Calculated with RPBE in VASP 6.6.1: band gaps of 18 crystals that contain strontium. The crystal structures were relaxed beforehand with PBEsol. Mean atomic mass is a property of the formula, not a result of these runs.

| crystal | band gap (eV) | mean atomic mass (u) |
|---|---|---|
| BaSrNb2O6 (P4/mmm) | 0.000 | 51 |
| SrCoO3 (cubic perovskite) | 0.000 | 39 |
| SrRu2PbO6 (I-42m) | 0.000 | 59 |
| BaSrPb2O6 (P4/mmm) | 0.000 | 74 |
| Sr2IrS2O2 (I4/mmm) | 0.000 | 66 |
| SrCa (Pmma) | 0.000 | 64 |
| SrZn2Ag (P4/mmm) | 0.000 | 82 |
| Sr2SbH (P4/mmm) | 0.000 | 75 |
| SrInAs (P3m1) | 0.467 | 92 |
| BaSrHfTiO6 (F-43m) | 2.518 | 55 |
| Sr2HfTiO6 (I4/m) | 2.827 | 50 |
| Sr2TiSnO6 (I4/m) | 3.110 | 44 |
| Sr2TiSnO6 (Fm-3m) | 3.215 | 44 |
| Ba3SrNb2O9 (P6_3/mmc) | 3.538 | 55 |
| BaSrHf2O6 (P4/mmm) | 3.766 | 68 |
| RbSrI3 (Pnma) | 3.797 | 111 |
| Sr2HfSnO6 (I4/m) | 4.356 | 57 |
| CsSrBr3 (Pnma) | 5.046 | 92 |

Compare BaSrNb2O6 (mean atomic mass 51 u, band gap 0.000 eV) with Sr2HfTiO6 (mean atomic mass 50 u, band gap 2.827 eV). Close in the first, clearly apart in the second. Across these crystals, band gap does not follow mean atomic mass in any clear way. Mean band gap: 3.560 eV for the 3 crystals that contain tin, 1.464 eV for the others.